For this exercise I calculated the density and mean nearest-neighbour distance of 12 crystals of three elements with PET-OMAD-S, running UPET, and collected the results in the table below. The mean atomic mass in the table is not a result of the calculations. It follows from the formula alone.

| crystal | density (g/cm³) | mean atomic mass (u) | mean nearest-neighbour distance (Å) |
|---|---|---|---|
| La3Pt3Bi4 (I-43d) | 11.81 | 184 | 2.9159 |
| Pt4Si3Ge3 (P-6m2) | 10.78 | 108 | 2.4998 |
| HfTiC2 (C2/m) | 9.34 | 63 | 2.1962 |
| TaSiC2 (P-4m2) | 7.95 | 58 | 1.9648 |
| PbSnS2 (Pmm2) | 6.52 | 98 | 2.8387 |
| TiZnTe4 (P2/m) | 6.45 | 104 | 2.7199 |
| TlCuS2 (I-42d) | 6.33 | 83 | 2.3487 |
| Zn2SO (P4/mmm) | 5.75 | 45 | 2.2903 |
| Ga7SbAs6 (I-4m2) | 5.35 | 76 | 2.4708 |
| Co3RuSi8 (R-3m) | 5.33 | 42 | 2.2959 |
| Cs2ZrI6 (Fm-3m) | 4.88 | 124 | 3.1167 |
| NaLi3F4 (Pm-3m) | 2.61 | 15 | 2.1202 |

- A higher mean atomic mass tends to come with a larger mean nearest-neighbour distance here, although the pattern is not strict.
- There are exceptions, such as Pt4Si3Ge3 and PbSnS2: Pt4Si3Ge3 has the higher mean atomic mass (108 u against 98 u), yet its mean nearest-neighbour distance is smaller (2.4998 Å against 2.8387 Å).
- Of all entries, Cs2ZrI6 has the largest mean nearest-neighbour distance, at 3.1167 Å, and TaSiC2 the smallest, at 1.9648 Å.